I calculated the minimum direct gap and electron affinity of 13 films that contain arsenic with r2SCAN, using the unnamed plane-wave code, and the values are collected below. I used structures that had been relaxed beforehand with PBE.

| crystal | crystal structure | film | minimum direct gap (eV) | electron affinity (eV) |
|---|---|---|---|---|
| In5AsP4(100) | Imm2 | 4.2 Å | 2.056 | 3.5 |
| GaInAs2(11-20) | R3m | 4.2 Å | 2.022 | 3.6 |
| CdAs(001) | Pbca | 4.1 Å | 1.486 | 3.5 |
| Al2AsP(11-20) | R3m | 9.9 Å | 1.470 | 4.6 |
| K2NaAlAs2(010) | Ibam | 7.6 Å | 1.311 | 1.0 |
| CaLiAs(10-10) | P-62m | 18.6 Å | 1.226 | 1.8 |
| GaIn2Sb2As(010) | Cm | 9.0 Å | 1.091 | 3.8 |
| GaIn5As6(010) | Cm | 6.5 Å | 1.019 | 4.3 |
| GaIn3As4(11-20) | R3m | 10.8 Å | 0.928 | 4.2 |
| Ga2AsN(11-20) | R3m | 5.4 Å | 0.925 | 4.6 |
| InAs(110) | zinc blende | 10.9 Å | 0.866 | 4.2 |
| Ga2SbAs(11-20) | R3m | 6.4 Å | 0.688 | 4.6 |
| GaInBAs3(11-20) | P3m1 | 5.9 Å | 0.502 | 4.6 |

Crystals with a larger minimum direct gap mostly have a smaller electron affinity. An exception to this tendency: Al2AsP(11-20) has a minimum direct gap of 1.470 eV, above the 0.928 eV of GaIn3As4(11-20), but its electron affinity (4.6 eV) is larger than that of GaIn3As4(11-20) (4.2 eV). For the 7 crystals that contain gallium, the electron affinity averages 4.2 eV, while the others average 3.1 eV.